The following 17 crystals of three elements were calculated with PET-OMAD-S in UPET, and the table gives their elastic constant C11, elastic constant C12 and density.

| crystal | C11 (GPa) | C12 (GPa) | density (g/cm³) |
|---|---|---|---|
| Ta3Nb2C5 (R3m) | 258.55 | 364 | 10.2 |
| ZrGeN2 (P-6m2) | 73.77 | 286 | 6.5 |
| ReMoO6 (P4mm) | 371.95 | 239 | 5.9 |
| NbRhIr2 (P4/mmm) | 454.88 | 187 | 16.6 |
| Co4Si3Ge (R3) | 359.76 | 139 | 7.5 |
| Ti2CuAg (P4mm) | 167.55 | 123 | 7.3 |
| Pd2BiAs (P-6m2) | 126.42 | 113 | 10.5 |
| CuPtSn2 (P-3m1) | 138.04 | 91 | 10.7 |
| Zr3Ge3N8 (R3) | 224.00 | 69 | 5.8 |
| GaAlP2 (I-42d) | 119.86 | 61 | 3.2 |
| Ba3GeSe4 (P4/mmm) | 68.91 | 43 | 5.1 |
| In2BiAs (I-42d) | 57.06 | 35 | 6.5 |
| AlInBi2 (P3m1) | 58.80 | 29 | 6.7 |
| Bi4Sb3As (R3m) | 78.06 | 27 | 8.5 |
| HgCdTe2 (P-4m2) | 58.19 | 24 | 6.8 |
| Ba3PbO (Pm-3m) | 67.19 | 24 | 6.6 |
| BaLi2Ga2 (I4/mmm) | 61.33 | 4 | 4.2 |

Crystals with a higher elastic constant C11 tend to have a higher elastic constant C12 as well, though not in every case. The tendency does not hold for Zr3Ge3N8 compared with ZrGeN2. With a higher elastic constant C11 (224.00 GPa, against 73.77 GPa for ZrGeN2), Zr3Ge3N8 has a lower elastic constant C12, 69 GPa against 286 GPa. For the 3 crystals in the table that contain barium, the elastic constant C11 averages 65.81 GPa. The remaining crystals average 181.92 GPa. Of the crystals listed, NbRhIr2 has the highest elastic constant C11, at 454.88 GPa, and In2BiAs the lowest, at 57.06 GPa.